Calculated band gaps of crystals of space group P3m1 that contain oxygen

For 8 crystals of space group P3m1 that contain oxygen, the band gaps were calculated with r2SCAN using GPAW, and the results are collected below. Mean atomic masses follow directly from the formulas and are not calculation results.

```json
[
  {"crystal": "HfSi3O8", "mean atomic mass (u)": 32.6, "band gap (eV)": 5.1},
  {"crystal": "ZrSi3O8", "mean atomic mass (u)": 25.3, "band gap (eV)": 5.0},
  {"crystal": "TiSi3O8", "mean atomic mass (u)": 21.7, "band gap (eV)": 4.7},
  {"crystal": "TiSi2SnO8", "mean atomic mass (u)": 29.2, "band gap (eV)": 4.3},
  {"crystal": "ZrHfGeO6", "mean atomic mass (u)": 48.7, "band gap (eV)": 2.6},
  {"crystal": "SiGeSn4O8", "mean atomic mass (u)": 50.3, "band gap (eV)": 1.4},
  {"crystal": "Zn2HgO3", "mean atomic mass (u)": 63.2, "band gap (eV)": 0.0},
  {"crystal": "Zn5CuO6", "mean atomic mass (u)": 40.5, "band gap (eV)": 0.0}
]
```

In most cases, the larger the band gap, the lower the mean atomic mass. Compared with TiSi3O8, HfSi3O8 has a larger band gap (5.1 eV versus 4.7 eV) and yet a higher mean atomic mass (32.6 u versus 21.7 u). Averaged over the 5 crystals that contain silicon, the band gap is 4.1 eV, against 0.9 eV for the rest. Going down the group, the band gap rises at each step: TiSi3O8 4.7 eV, ZrSi3O8 5.0 eV, HfSi3O8 5.1 eV.